# Table of maximum atomic spin moment and maximum gap near the Fermi level for point defects in crystals that contain cadmium

Below are the maximum atomic spin moment and maximum gap near the Fermi level of 6 point defects in crystals that contain cadmium, all calculated with r2SCANh in VASP. Relaxation of the structures was done earlier, with PBE.

```
crystal,crystal structure,defect,max. spin moment of an atom (μB),max. gap near the Fermi level (eV)
ZnCdSnO4,Pmc2_1,6.25% N,0.6,0.886
GaInCdSe4,I-4,"Sn-doped, cell of 35 atoms",0.1,1.166
CdS,wurtzite,"P-doped, +0.75% biaxial strain in the (0001) plane, cell of 36 atoms",0.2,1.295
MnCd2S3,P3m1,"P-doped, cell of 24 atoms",4.5,1.320
MgCdTe2,P3m1,11.1% In,0.2,1.321
CdAl2O4,spinel,"Al vacancy, cell of 27 atoms",0.4,2.360
```

Looking at maximum atomic spin moment, P-doped MnCd2S3 comes out highest at 4.5 μB and Sn-doped GaInCdSe4 lowest at 0.1 μB. The maximum gap near the Fermi level and the maximum atomic spin moment don't seem to be related in any clear way here. For P-doped MnCd2S3 and MgCdTe2 with 11.1% In, a similar maximum gap near the Fermi level (1.320 eV, 1.321 eV) goes with a clearly different maximum atomic spin moment (4.5 μB, 0.2 μB).